For 10 point defects in crystals that contain phosphorus I calculated the maximum shift of a host atom and outward shift of the neighbours with PBE, using Quantum ESPRESSO 7.5, and collected the results in the table below.

```
crystal    crystal structure                                                       defect  max. shift of a host atom (Å)  mean outward shift of neighbours (Å)
AlGaIn4P6                 Pm   Al-on-P antisite (next to 1 Ga and 3 In), cell of 24 atoms                            0.2                                 0.087
In3As2P                 P3m1             P-on-As antisite (site 1 of 2), cell of 24 atoms                            0.1                                -0.061
AlP              zinc blende                                  P vacancy, cell of 53 atoms                            0.2                                -0.152
AlGa2As2P               P3m1  Ga-on-As antisite (next to 3 Al and 1 Ga), cell of 24 atoms                            0.1                                 0.036
B2PN                    P3m1                    B vacancy (3-fold site), cell of 35 atoms                            0.5                                 0.416
In2SbP                  P3m1                   Sb vacancy (site 2 of 2), cell of 31 atoms                            0.6                                -0.228
LiFePHO5                 P-1                    O vacancy (site 5 of 5), cell of 35 atoms                            0.9                                 0.087
Al2PN                   P3m1                            N-on-P antisite, cell of 72 atoms                            0.4                                -0.302
AlInP2                   R3m          P vacancy (next to 3 Al and 1 In), cell of 27 atoms                            0.9                                -0.086
Al4SbPN2                  Pm                   Al vacancy (site 1 of 4), cell of 31 atoms                            0.4                                 0.243
```

If you compare the maximum shift of a host atom column with the outward shift of the neighbours column, there is no clear pattern between them in this set.